# Calculated band gap, volume per atom and formation energy of crystals of space group R3m

Calculated values of band gap, volume per atom and formation energy are given below for 8 crystals of space group R3m. All were obtained with r2SCAN+rVV10 using VASP.

```
crystal	band gap (eV)	volume per atom (Å³)	formation energy (eV/atom)
ZnSnN2	0.0	13.54	-0.077
GeSb2Se4	0.3	25.97	-0.234
GeSb2Te4	0.3	31.26	-0.098
SiP	0.5	20.48	-0.169
Y2Pt2SbAs	0.0	22.63	-1.306
GeSnTeS	0.5	26.15	-0.244
CdSnS2	0.7	27.08	-0.446
WSeS	1.1	19.27	-0.778
```

The volume per atom ranges from 13.54 Å³ for ZnSnN2 to 31.26 Å³ for GeSb2Te4. The volume per atom and the band gap do not appear to be related in any clear way here. The mean volume per atom amounts to 27.79 Å³ among the 3 crystals that contain germanium and to 20.60 Å³ among the rest.